Calculated values of shear modulus, Fermi velocity, product of resistivity and mean free path and transverse speed of sound for crystals that contain copper

Listed below are the shear modulus, Fermi velocity, product of resistivity and mean free path and transverse speed of sound of 9 crystals that contain copper, as calculated with PBEsol in the unnamed plane-wave code.

```
crystal   structure  shear modulus (GPa)  mean Fermi velocity (×10⁵ m/s)  resistivity × mean free path (×10⁻¹⁶ Ω m²)  transverse speed of sound (km/s)
MgZn2Cu      P4/mmm                 33.8                           10.95                                         9.9                              2.33
Cu2AgAu      I4/mmm                 38.0                           10.94                                         8.2                              1.73
Al2CuPt      P4/mmm                 49.3                           10.19                                         9.7                              2.28
TiAlCuRh      F-43m                 55.4                            2.83                                        10.6                              2.75
AlCu2Pt       I-4m2                 58.0                            7.89                                         9.2                              2.27
CuRuMo2        P4mm                 63.1                            2.57                                        10.0                              2.44
Al2CoCu     Heusler                 70.4                            5.61                                         7.9                              3.40
TaAlCoCu       P4mm                 86.7                            3.65                                        11.5                              2.87
CuRh3         P-6m2                105.3                            3.20                                         5.2                              2.99
```

In most cases, the Fermi velocity is lower where the shear modulus is higher. Counter to the trend, Al2CoCu shows a Fermi velocity of 5.61 ×10⁵ m/s, which is higher than the 2.83 ×10⁵ m/s found for TiAlCuRh, even though Al2CoCu has the higher shear modulus (70.4 GPa against 55.4 GPa).

Likewise, the shear modulus of TaAlCoCu is higher than that of CuRuMo2 (86.7 GPa compared with 63.1 GPa), whereas its Fermi velocity is higher (3.65 ×10⁵ m/s against 2.57 ×10⁵ m/s). The highest Fermi velocity in the table is found for MgZn2Cu (10.95 ×10⁵ m/s), and the lowest Fermi velocity for CuRuMo2 (2.57 ×10⁵ m/s).